Below are 14 crystals that contain lanthanum with their elastic constant C13 and shear modulus. All values were calculated with PET-OMat-S in UPET.

| crystal | structure | C13 (GPa) | shear modulus (GPa) |
|---|---|---|---|
| LaMn4In8 | I4/mmm | 134.3 | 46.1 |
| La2VAlO6 | P4/mmm | 111.2 | 89.0 |
| La2ZnSiO6 | P4/mmm | 107.3 | 83.6 |
| La2AlCoO6 | P4/mmm | 105.6 | 113.0 |
| LaCrFeO4 | R3m | 103.3 | 37.8 |
| LaMnRuSi2 | I-4m2 | 80.9 | 69.1 |
| LaMg2Co9 | R-3m | 75.5 | 39.6 |
| La2Ni2Sn | P4/mbm | 58.9 | 20.8 |
| La2CuPd | P4/mmm | 49.6 | 12.2 |
| LaZnSi | P6_3/mmc | 42.9 | 54.3 |
| LaMnPb2 | I4/mmm | 35.6 | 24.2 |
| LaFe3Sn2 | P6/mmm | 30.6 | 48.0 |
| KLaCl4 | R-3m | 14.2 | 10.3 |
| NaLaBiI | P4/mmm | 10.7 | 16.0 |

The elastic constant C13 is highest for LaMn4In8, at 134.3 GPa, and lowest for NaLaBiI, at 10.7 GPa. There is a general tendency for the shear modulus to be higher where the elastic constant C13 is higher. LaCrFeO4 has a higher elastic constant C13 than LaZnSi (103.3 GPa against 42.9 GPa), but its shear modulus, 37.8 GPa, is lower than that of LaZnSi, 54.3 GPa. Split the table into the 4 crystals that contain oxygen and the rest, and the mean elastic constant C13 is 106.8 GPa in the first group and 53.3 GPa in the second.